Calculated change in volume per atom and density of states near the Fermi level of point defects in crystals that contain arsenic

The table lists the change in volume per atom and density of states near the Fermi level of 10 point defects in crystals that contain arsenic. All values were calculated with PBEsol in VASP 6.6.1.

| crystal | crystal structure | defect | change in volume (%) | DOS within 0.4 eV of the Fermi level (states/eV per atom) |
|---|---|---|---|---|
| ThSc3As4 | Pm-3m | 25% Sn | 4.70 | 0.314 |
| In3As2N | P3m1 | O-doped, cell of 24 atoms | 3.33 | 0.135 |
| MgSnAs2 | R3m | 25% In | 1.89 | 0.168 |
| Mg4PbAs2P2 | P4/mmm | Ge-doped, cell of 36 atoms | 0.07 | 0.447 |
| Mg3Sb2As2P2 | Cmm2 | 12.5% Si | -0.35 | 0.285 |
| Pd2As | P-62m | 11.1% Ge | -0.57 | 0.485 |
| Cu4SbAs | P4mm | Si-doped, cell of 24 atoms | -0.93 | 0.296 |
| MoAs | I4_1md | 25% P, +0.5% biaxial strain in the (001) plane | -1.99 | 0.645 |
| Ga2SbAs | R3m | P-doped, cell of 32 atoms | -2.29 | 0.050 |
| AlGaAsN | P3m1 | Fe-doped, cell of 32 atoms | -2.73 | 0.213 |

In change in volume per atom, ThSc3As4 with 25% Sn leads the table with 4.70 %. Fe-doped AlGaAsN comes last with -2.73 %. Here the change in volume per atom does not follow the density of states near the Fermi level in any clear pattern.